This record gives calculated formation energy and mean nearest-neighbour distance for 11 crystals that contain oxygen. The calculations were run in SevenNet 0.13.0 with SevenNet-0. The mean atomic mass column was taken from the formula, not from the calculations.

| crystal | structure | formation energy (eV/atom) | mean atomic mass (u) | mean nearest-neighbour distance (Å) |
|---|---|---|---|---|
| MgZrO3 | R3c | -3.08 | 32.71 | 2.0653 |
| Sr3ZrRuO7 | I4mm | -2.55 | 47.26 | 2.1663 |
| Ca2LuRuO6 | C2/m | -2.50 | 45.22 | 2.0745 |
| SrTiSeO2 | Pmm2 | -2.43 | 49.29 | 2.1957 |
| BaAl2SnO6 | R32 | -2.33 | 40.60 | 2.0157 |
| Mg5Cd2O7 | I4/mmm | -2.15 | 32.74 | 2.1192 |
| TiPbBi2O6 | Pmm2 | -1.68 | 76.90 | 2.0816 |
| AlInCu2O4 | R-3m | -1.54 | 41.61 | 1.9190 |
| Li2IrO3 | C2/m | -1.11 | 42.35 | 1.8807 |
| KNaBi8I2O12 | Immm | -1.09 | 90.82 | 2.3813 |
| CuO | rock salt | -0.44 | 39.77 | 2.1186 |

The formation energy was highest for CuO (-0.44 eV/atom) and lowest for MgZrO3 (-3.08 eV/atom). The mean atomic mass and the formation energy appeared unrelated for this set.